The c-axis Drude plasma energy and c-axis product of resistivity and mean free path of crystals that contain iridium, as calculated

Below, the c-axis Drude plasma energy and c-axis product of resistivity and mean free path are listed for 7 crystals that contain iridium. These values were obtained from calculations with PBE in Quantum ESPRESSO. The mean atomic mass is listed for reference. It follows from the formula and is not a result of the calculations.

| crystal | structure | c-axis Drude plasma energy (eV) | mean atomic mass (u) | c-axis product of resistivity and mean free path (×10⁻¹⁶ Ω m²) |
|---|---|---|---|---|
| NiIrRu2 | P3m1 | 6.0 | 113 | 6.750 |
| NbIr | P4/mmm | 7.6 | 143 | 6.236 |
| IrRu | P-3m1 | 6.9 | 147 | 5.856 |
| PdIr | P4/mmm | 7.3 | 149 | 4.898 |
| CoIr | P4/mmm | 7.2 | 126 | 4.788 |
| IrRu | P4/mmm | 9.7 | 147 | 4.053 |
| RhIr | P4/mmm | 9.4 | 148 | 3.821 |

The c-axis Drude plasma energy and the c-axis product of resistivity and mean free path broadly run in opposite directions: the crystals with a higher c-axis Drude plasma energy mostly have a smaller c-axis product of resistivity and mean free path. An exception is seen with NbIr and CoIr: NbIr has the higher c-axis Drude plasma energy (7.6 eV against 7.2 eV), yet its c-axis product of resistivity and mean free path (6.236 ×10⁻¹⁶ Ω m²) is larger than that of CoIr (4.788 ×10⁻¹⁶ Ω m²). Of all crystals listed, IrRu (P4/mmm) has the highest c-axis Drude plasma energy, at 9.7 eV, and NiIrRu2 the lowest, at 6.0 eV.